**Sheets that contain sulfur and their calculated ionisation energy, band gap and electron affinity**

The table below lists the ionisation energy, band gap and electron affinity of 11 sheets that contain sulfur, as calculated with LDA in VASP 6.6.1.

```
crystal,form,ionisation energy (eV),band gap (eV),electron affinity (eV)
GaS,2 layers,6.077,2.0,4.095
Ge4SeS3,single layer,4.545,1.1,3.491
MnSnP2S6,single layer,5.367,0.7,4.717
PtSnS4,single layer,6.189,1.1,5.052
GeBi2Te2S2,single layer,5.309,0.2,5.095
In3TeSeS,single layer,5.942,1.5,4.414
GaSBr,single layer,6.379,1.3,5.055
CrSBr,single layer,5.643,0.3,5.298
Sn8Te3Se4S,single layer,4.147,0.5,3.691
PbS,single layer,4.519,1.5,3.051
ZrS2,"parallel, S over S",6.474,0.8,5.639
```

The ionisation energy is highest for ZrS2, which reaches 6.474 eV, and lowest for Sn8Te3Se4S, which has 4.147 eV. A general tendency may be observed here: the higher the ionisation energy, the larger, as a rule, the electron affinity. One exception is GaS. Its ionisation energy of 6.077 eV exceeds the 5.309 eV of GeBi2Te2S2, while its electron affinity, at 4.095 eV, is smaller than that of GeBi2Te2S2, at 5.095 eV. A further exception should be recorded. Of PtSnS4 and CrSBr, it is PtSnS4 that has the higher ionisation energy (6.189 eV, compared with 5.643 eV for CrSBr). Nevertheless, its electron affinity is smaller, with 5.052 eV for PtSnS4 and 5.298 eV for CrSBr. For the 3 crystals that contain selenium, the mean ionisation energy amounts to 4.878 eV, compared with 5.745 eV for the remainder of the table.